## Table of density, minimum direct gap and minimum optical phonon frequency for crystals of space group P-6m2

Below, the density, minimum direct gap and minimum optical phonon frequency are listed for 6 crystals of space group P-6m2. These values were obtained from calculations with r2SCAN+D3(BJ) in the unnamed code.

<table>
<tr><th>crystal</th><th>density (g/cm³)</th><th>minimum direct gap (eV)</th><th>min. optical phonon at Γ (cm⁻¹)</th></tr>
<tr><td>LaScO3</td><td>4.16</td><td>2.40</td><td>109</td></tr>
<tr><td>GeSiC2</td><td>3.45</td><td>1.93</td><td>46</td></tr>
<tr><td>WMo3Se8</td><td>7.46</td><td>1.38</td><td>17</td></tr>
<tr><td>InS</td><td>4.62</td><td>1.24</td><td>21</td></tr>
<tr><td>InSe</td><td>5.44</td><td>0.83</td><td>18</td></tr>
<tr><td>InTe</td><td>5.60</td><td>0.76</td><td>16</td></tr>
</table>

The minimum optical phonon frequency is highest for LaScO3 (109 cm⁻¹) and lowest for InTe (16 cm⁻¹). A tendency can be seen for the minimum optical phonon frequency to be lower where the density is higher. This does not hold for LaScO3 and GeSiC2. The density of LaScO3 is higher (4.16 g/cm³ against 3.45 g/cm³), but its minimum optical phonon frequency is higher, at 109 cm⁻¹ against 46 cm⁻¹.